Calculated band gaps for crystals of space group Cc that contain phosphorus

The band gaps in the following table were computed in GPAW with PBE, for 13 crystals of space group Cc that contain phosphorus. I should mention that the geometries were relaxed with PBEsol before these calculations were done. Unlike the other columns, the mean atomic mass was not calculated but taken from the formula.

```
crystal  mean atomic mass (u)  band gap (eV)
Ga3AsP2                 57.67          1.465
Al2AsP                  39.96          1.447
AlGa2P3                 43.23          1.624
Nb4AsP3                 67.43          0.000
Al3AsP2                 36.30          1.527
Al2GaP3                 36.10          1.605
In3AsP2                 80.22          0.355
LiPSe2                  48.96          0.562
VPO5                    23.13          1.684
AlInAsP                 61.92          1.290
ZnP2O6                  24.81          4.935
Ga3P2N                  47.52          1.188
TaNbP2                  83.95          0.000
```

In the series Al3AsP2 1.527 eV, Ga3AsP2 1.465 eV, In3AsP2 0.355 eV, only one element changes, moving down a group of the periodic table, and the band gap falls at every step. The band gap and the mean atomic mass mostly move in opposite directions here: when the band gap is larger, the mean atomic mass tends to be lower. Compare Ga3AsP2 and Ga3P2N: the band gap is larger for Ga3AsP2 (1.465 eV, against 1.188 eV), but the mean atomic mass is higher (57.67 u, against 47.52 u).